### Table of band gap and formation energy, crystals of space group Pmma that contain oxygen

Below are band gap and formation energy of 7 crystals of space group Pmma that contain oxygen. The values come from PBE calculations run in ABINIT.

| crystal | band gap (eV) | formation energy (eV/atom) |
|---|---|---|
| ZnCdGeO4 | 0.643 | -1.3251 |
| ZnCdSnO4 | 0.472 | -1.3661 |
| SnSiO4 | 2.117 | -1.8989 |
| VWO4 | 0.000 | -1.9789 |
| TiSnO4 | 2.668 | -2.0939 |
| SiGeO4 | 3.800 | -2.1093 |
| TiSiO4 | 3.360 | -2.8746 |

SiGeO4 has the largest band gap, 3.800 eV. VWO4 has the smallest, 0.000 eV. Formation energy and band gap tend to move in opposite directions: where formation energy is higher, band gap is usually smaller. The tendency does not hold for ZnCdGeO4 and VWO4. Despite a higher formation energy (-1.3251 eV/atom against -1.9789 eV/atom), ZnCdGeO4 has a larger band gap, 0.643 eV against 0.000 eV. Mean band gap: 3.092 eV for the 3 crystals that contain silicon, 0.946 eV for the rest.

PBE tends to give band gaps below the measured values.